### Computed minimum direct gaps for crystals that contain copper

This table brings together 11 crystals that contain copper and reports their minimum direct gaps, which we compute with PBE0 in VASP. A prior relaxation with PBEsol supplies the crystal structures for these calculations. The mean atomic mass does not come from the calculations but follows directly from the formula.

| crystal | structure | minimum direct gap (eV) | mean atomic mass (u) |
|---|---|---|---|
| Tl5CuSe8 | P-42m | 0.8 | 122.66 |
| In5CuSe8 | P-42m | 1.8 | 90.67 |
| Cu2HgSiSe4 | I-4 | 1.9 | 83.96 |
| CuBr | zinc blende | 2.9 | 71.72 |
| VCu3Se4 | P-43m | 2.9 | 69.68 |
| Cs2ScCuCl6 | P-3m1 | 4.4 | 58.70 |
| InCuO2 | P6_3/mmc | 3.4 | 52.59 |
| AlInCu2O4 | P-3m1 | 4.2 | 41.61 |
| NaTiCuN2 | P-4m2 | 3.3 | 32.48 |
| AlCuO2 | P6_3/mmc | 4.7 | 30.63 |
| LiCuO | Cmcm | 3.3 | 28.83 |

As a rule, the crystals with the higher mean atomic mass show the smaller minimum direct gap. One exception involves Cs2ScCuCl6 and LiCuO. Although Cs2ScCuCl6 has the higher mean atomic mass, with 58.70 u against 28.83 u, its minimum direct gap of 4.4 eV is larger than that of LiCuO, 3.3 eV. A mean minimum direct gap of 1.9 eV characterizes the 4 crystals that contain selenium, while the remaining crystals average 3.7 eV.